## Worked example: effective electron mass, effective hole mass, energy above the bulk and minimum direct gap of sheets that contain tellurium

Here 11 sheets that contain tellurium are set out with their effective electron mass, effective hole mass, energy above the bulk and minimum direct gap. None of these figures is measured: each was computed with rev-vdW-DF2 in VASP 6.6.1.

| crystal | form | electron mass (mₑ) | hole mass (mₑ) | energy above the bulk (J/m²) | minimum direct gap (eV) |
|---|---|---|---|---|---|
| Ge2Sn2TeSe3 | single layer | 0.15 | 0.2 | 0.49 | 0.73 |
| SnPbTe2 | 2 layers | 0.10 | 0.1 | 0.46 | 0.67 |
| W2Te3Se | single layer | 0.40 | 0.5 | 0.37 | 1.20 |
| BiSbTeSe2 | single layer | 0.10 | 0.5 | 0.36 | 1.20 |
| Bi3SbTe6 | 2 layers | 0.08 | 0.3 | 0.34 | 0.52 |
| WMoTe2S2 | 3 layers | 0.51 | 3.6 | 0.34 | 1.20 |
| CdPTe3 | 2 layers | 0.11 | 0.3 | 0.33 | 0.58 |
| Ga2TeSe | single layer | 0.15 | 0.2 | 0.26 | 1.16 |
| Ga4TeSeS2 | single layer | 0.19 | 0.2 | 0.26 | 1.26 |
| In4Te2SeS | single layer | 0.19 | 0.2 | 0.26 | 0.90 |
| In6TeSe2S3 | single layer | 0.20 | 0.3 | 0.25 | 1.26 |

The largest effective electron mass in the table belongs to WMoTe2S2, at 0.51 mₑ, and the smallest to Bi3SbTe6, at 0.08 mₑ. As a general tendency, where the effective electron mass is larger, the minimum direct gap is larger too.

This does not hold for every pair. Although the effective electron mass of Ge2Sn2TeSe3 (0.15 mₑ) is larger than that of BiSbTeSe2 (0.10 mₑ), the minimum direct gap of Ge2Sn2TeSe3 is smaller: 0.73 eV against 1.20 eV. A further case runs against the trend. For W2Te3Se the effective electron mass is 0.40 mₑ and for Ga4TeSeS2 it is 0.19 mₑ, so W2Te3Se has the larger effective electron mass. Even so, the minimum direct gap of W2Te3Se, 1.20 eV, is smaller than the 1.26 eV of Ga4TeSeS2. The 4 crystals that contain sulfur have a mean effective electron mass of 0.27 mₑ, while the others average 0.16 mₑ.